## Crystals of space group P4/mmm that contain antimony compared by transverse speed of sound, elastic constant C33 and elastic constant C11

UPET 0.3.1 calculations at the PET-OMAD-S level gave the transverse speed of sound, elastic constant C33 and elastic constant C11 of the 8 crystals of space group P4/mmm that contain antimony listed here.

| crystal | transverse speed of sound (km/s) | C33 (GPa) | C11 (GPa) |
|---|---|---|---|
| Cs2AgSbI6 | 1.34 | 30.6 | 43.25 |
| LiSb | 1.70 | 58.6 | 105.43 |
| GaPt6Sb | 1.73 | 268.3 | 265.98 |
| In2Pt8Sb | 1.82 | 241.7 | 247.93 |
| SbSe3 | 1.92 | 159.2 | 142.92 |
| Li2MgSb | 2.92 | 70.6 | 98.86 |
| Ca6SbPCl6 | 3.09 | 92.2 | 92.38 |
| CaMg2SbN | 3.77 | 146.2 | 137.25 |

As a rule, a higher elastic constant C33 goes with a higher elastic constant C11 in this table. Compare Ca6SbPCl6 and LiSb: the elastic constant C33 is 92.2 GPa against 58.6 GPa, the elastic constant C11 92.38 GPa against 105.43 GPa, so Ca6SbPCl6 combines a higher elastic constant C33 with an elastic constant C11 that is lower. The elastic constant C11 ranges from 43.25 GPa for Cs2AgSbI6 to 265.98 GPa for GaPt6Sb. Calculations of this kind do not show whether all of these crystals can be made, and some exist only on paper.